For 10 crystals of space group Imm2, we calculated the lattice parameter a, minimum optical phonon frequency and maximum zone-centre phonon frequency without LO shift using PBEsol as implemented in CP2K, and the results are collected here. Unlike the other columns, the mean atomic mass follows from the composition.

| crystal | a (Å) | min. optical phonon at Γ (cm⁻¹) | max. phonon at Γ, no LO shift (cm⁻¹) | mean atomic mass (u) |
|---|---|---|---|---|
| In3Sb2As | 4.561 | 34.0 | 209 | 110.5 |
| In3Sb2P | 4.492 | 42.2 | 301 | 103.2 |
| Cd2HgSeS2 | 4.217 | 29.7 | 281 | 94.8 |
| AlIn2SbAs2 | 4.339 | 39.9 | 325 | 88.0 |
| GaSb2As2P | 3.991 | -106.1 | 312 | 82.3 |
| GaIn2As2P | 4.155 | -88.8 | 324 | 80.0 |
| CsLiGe2 | 4.904 | -30.1 | 413 | 71.3 |
| RbLiGe2 | 4.799 | 11.2 | 326 | 59.4 |
| Si2PbC3 | 3.279 | 157.9 | 843 | 49.9 |
| KLiGe2 | 4.754 | -27.4 | 314 | 47.8 |

At the two ends of the minimum optical phonon frequency range sit Si2PbC3, with 157.9 cm⁻¹, and GaSb2As2P, with -106.1 cm⁻¹. No clear trend links the minimum optical phonon frequency to the mean atomic mass within this table. The minimum optical phonon frequency shows no steady trend as one element moves down its group (KLiGe2 -27.4 cm⁻¹, RbLiGe2 11.2 cm⁻¹, CsLiGe2 -30.1 cm⁻¹).

Following common practice, imaginary phonon frequencies appear as negative numbers in the table. Their presence means the structure, as given, is not stable. Not all of these crystals are known to be makeable, since calculations of this kind cannot show that, and some exist only on paper.